### Table of change in volume per atom and distance to the site's neighbours for selenium-doped crystals

This table holds calculated change in volume per atom and distance to the site's neighbours for 12 selenium-doped crystals. The method was r2SCAN+rVV10, run in the unnamed plane-wave code.

| crystal | crystal structure | defect | change in volume (%) | mean distance to neighbours (Å) |
|---|---|---|---|---|
| V2O5 | Pmmn | Se-doped, cell of 28 atoms | 8.25 | 2.12 |
| HgO | P3_221 | Se-doped, cell of 24 atoms | 4.56 | 1.78 |
| Ba2In2O5 | Ima2 | Se-doped, cell of 36 atoms | 4.28 | 2.51 |
| LiNbO3 | R3c | Se-doped, cell of 40 atoms | 2.54 | 2.44 |
| ZnS | P6_3mc | Se-doped, cell of 36 atoms | 1.99 | 2.63 |
| TaS2 | R3m | Se-doped, cell of 24 atoms | 1.17 | 2.62 |
| GeS | Pnma | Se-doped, cell of 32 atoms | 0.85 | 2.54 |
| WMo3S8 | P-6m2 | Se-doped, cell of 36 atoms | 0.63 | 2.53 |
| Bi4Te3 | R-3m | Se-doped, cell of 28 atoms | −0.97 | 2.90 |
| YScPt2Bi2 | P-4m2 | Se-doped, cell of 24 atoms | −1.00 | 2.78 |
| RbSn2AsBr2 | P-6m2 | Se-doped, cell of 24 atoms | −1.05 | 3.24 |
| Bi2TeO2 | I4/mmm | Se-doped, cell of 25 atoms | −1.57 | 3.69 |

Crystals with a larger distance to the site's neighbours mostly have a smaller change in volume per atom. Check Se-doped ZnS and Se-doped WMo3S8 for yourself. Se-doped ZnS has the larger distance to the site's neighbours (2.63 Å, against 2.53 Å for Se-doped WMo3S8), yet its change in volume per atom (1.99 %) is larger than that of Se-doped WMo3S8 (0.63 %). For Se-doped Bi2TeO2, the distance to the site's neighbours is 3.69 Å. No other crystal here reaches that. At the other end stands Se-doped HgO, with 1.78 Å.